# Crystals that contain tungsten compared by density, mean nearest-neighbour distance and formation energy

The table collects calculated density, mean nearest-neighbour distance and formation energy for 13 crystals that contain tungsten. The method was r2SCAN, and the unnamed program. The mean atomic mass needs no calculation of this kind, since it follows from the formula alone.

| crystal | structure | density (g/cm³) | mean nearest-neighbour distance (Å) | formation energy (eV/atom) | mean atomic mass (u) |
|---|---|---|---|---|---|
| W3Si | P4_2/nbc | 16.1 | 2.519 | -0.05 | 144.90 |
| TaW2N3 | R32 | 15.8 | 2.199 | -0.55 | 98.44 |
| TaWC2 | Imm2 | 14.8 | 2.198 | -0.26 | 97.20 |
| ZrHf3W2N6 | R3 | 13.2 | 2.230 | -1.06 | 89.87 |
| Nb3W2 | Fmmm | 12.6 | 2.755 | -0.02 | 129.28 |
| WMoC2 | P-3m1 | 12.0 | 2.202 | -0.02 | 75.95 |
| WMo2N3 | Cmc2_1 | 11.6 | 2.161 | -0.41 | 69.63 |
| W2MoSi6 | C222 | 8.8 | 2.558 | -0.31 | 70.24 |
| LaWB4 | Cmmm | 8.7 | 2.064 | -0.49 | 61.00 |
| HfTi2WO8 | Cmmm | 7.2 | 1.982 | -3.06 | 48.84 |
| HfWS4 | Imma | 6.7 | 2.450 | -1.13 | 81.76 |
| WMoO6 | P4/n | 5.8 | 1.805 | -2.17 | 46.97 |
| CsScW2O8 | P-3m1 | 4.7 | 1.920 | -2.71 | 56.13 |

Averaged over the 3 crystals that contain oxygen, the formation energy is -2.65 eV/atom. Over the remaining crystals it is -0.43 eV/atom. Crystals with a higher density mostly have a higher formation energy as well. An exception is TaW2N3: its density is higher than that of WMoC2 (15.8 g/cm³ against 12.0 g/cm³), yet its formation energy is lower (-0.55 eV/atom against -0.02 eV/atom). Likewise, ZrHf3W2N6 and W2MoSi6 do not follow the pattern. The density of ZrHf3W2N6 is higher than that of W2MoSi6 (13.2 g/cm³ and 8.8 g/cm³ respectively), whereas its formation energy is lower (-1.06 eV/atom against -0.31 eV/atom).